### Results for films with (311) faces: density of states near the Fermi level and surface energy

The table below lists density of states near the Fermi level and surface energy for 10 films with (311) faces, all calculated with PBEsol in VASP.

| crystal | crystal structure | film | DOS within 0.2 eV of the Fermi level (states/eV per atom) | surface energy (J/m²) |
|---|---|---|---|---|
| MnNi3(311) | Cu3Au type | 6.3 Å | 1.3 | 2.8 |
| FeNi3(311) | Cu3Au type | 4.2 Å | 1.1 | 2.7 |
| Co3Rh(311) | Cu3Au type | 4.3 Å | 1.3 | 2.7 |
| AlNi3(311) | Cu3Au type | 5.3 Å | 1.2 | 2.6 |
| Al2Pd(311) | antifluorite | 7.1 Å | 0.5 | 1.7 |
| LaH2(311) | fluorite | 10.1 Å | 0.4 | 1.4 |
| CuAu3(311) | Cu3Au type | 7.2 Å | 0.3 | 1.3 |
| Au(311) | fcc | 6.2 Å | 0.3 | 1.2 |
| Mg(311) | fcc | 6.8 Å | 0.5 | 0.8 |
| AuGe2(311) | fluorite | 9.3 Å | 0.3 | 0.7 |

In most cases a higher surface energy goes along with a higher density of states near the Fermi level. Compare CuAu3(311) with Mg(311): CuAu3(311) has the higher surface energy, 1.3 J/m² against 0.8 J/m², and still its density of states near the Fermi level is lower, 0.3 states/eV per atom against 0.5 states/eV per atom.